### Crystals of two elements: band gaps

This table lists the band gaps of 9 crystals of two elements, calculated with LDA in VASP 6.6.1. Before the present calculations, each structure was relaxed with rVV10. The mean atomic mass is determined by the formula and is therefore independent of the method used.

| crystal | mean atomic mass (u) | band gap (eV) |
|---|---|---|
| Sn2S3 (Pnma) | 66.72 | 0.441 |
| Ge2Te (P2_1/m) | 90.95 | 0.000 |
| GeSe (Pnma) | 75.80 | 0.773 |
| GeP (C2/m) | 51.80 | 0.346 |
| Sn2Te (P2_1/m) | 121.67 | 0.000 |
| SnS (Pnma) | 75.38 | 0.900 |
| GeTe (Ibam) | 100.11 | 0.000 |
| WSe2 (P6_3/mmc) | 113.93 | 0.908 |
| GeSe (R-3m) | 75.80 | 0.000 |

SnS and WSe2 have nearly the same band gap (0.900 eV and 0.908 eV) but clearly different values of the mean atomic mass (75.38 u and 113.93 u). The mean atomic mass does not follow the band gap in any evident way within this set. The 3 crystals that contain tellurium have a mean band gap of 0.000 eV, compared with 0.561 eV for the others.